# Crystals that contain copper: computed density of states near the Fermi level and Fermi velocity

Using FLEUR at the LDA level, we obtain the density of states near the Fermi level and Fermi velocity of 7 crystals that contain copper, listed in the table. We first relax all structures with PBEsol and then run the calculations on them. The formula fixes the mean atomic mass, so this column is not a calculated result.

| crystal | DOS within 0.2 eV of the Fermi level (states/eV per atom) | mean atomic mass (u) | mean Fermi velocity (×10⁵ m/s) |
|---|---|---|---|
| AlCu2 (I4/mmm) | 0.238 | 51.36 | 10.40 |
| VCu2Ge (P4/mmm) | 0.539 | 62.67 | 3.22 |
| ZnCu (P4/mmm) | 0.250 | 64.46 | 13.38 |
| NiCu2Ag (R-3m) | 0.540 | 73.41 | 5.41 |
| AlCuAg2 (P3m1) | 0.284 | 76.57 | 8.63 |
| CuRu (WC type) | 1.232 | 82.31 | 3.68 |
| LuInCu2 (Heusler) | 0.332 | 104.22 | 7.24 |

CuRu gives the highest density of states near the Fermi level, 1.232 states/eV per atom. At the other end, AlCu2 gives 0.238 states/eV per atom. In most cases a higher density of states near the Fermi level comes with a lower Fermi velocity. ZnCu departs from this tendency. Its density of states near the Fermi level is higher than that of AlCu2 (0.250 states/eV per atom against 0.238 states/eV per atom), but its Fermi velocity is higher (13.38 ×10⁵ m/s against 10.40 ×10⁵ m/s).